The table below lists the band gaps of 7 crystals that contain magnesium, calculated at the WC level with GPAW. Prior to these calculations, all structures were relaxed with r2SCAN. The mean atomic mass is not a calculated result but follows directly from the chemical formula.

```
crystal            band gap (eV)  mean atomic mass (u)
Mg3ZnS4 (C2/m)              1.64                 33.32
CaMg2WO6 (P2_1/c)           2.99                 36.85
Mg3Al2N4 (C2/c)             2.84                 20.32
Mg2ZnCdS2O2 (Pm)            1.21                 40.31
MgCd2Te3 (P3m1)             0.95                105.32
Mg2Bi2O7 (C2/m)             0.64                 52.60
SrMg2As2 (P-3m1)            1.27                 57.21
```

The largest band gap in the table is found for CaMg2WO6, at 2.99 eV, and the smallest for Mg2Bi2O7, at 0.64 eV. A smaller band gap is mostly found in crystals whose mean atomic mass is higher. For CaMg2WO6 and Mg3ZnS4 the tendency does not hold. With 36.85 u, the mean atomic mass of CaMg2WO6 is higher than the 33.32 u of Mg3ZnS4, yet its band gap, 2.99 eV, is larger than 1.64 eV.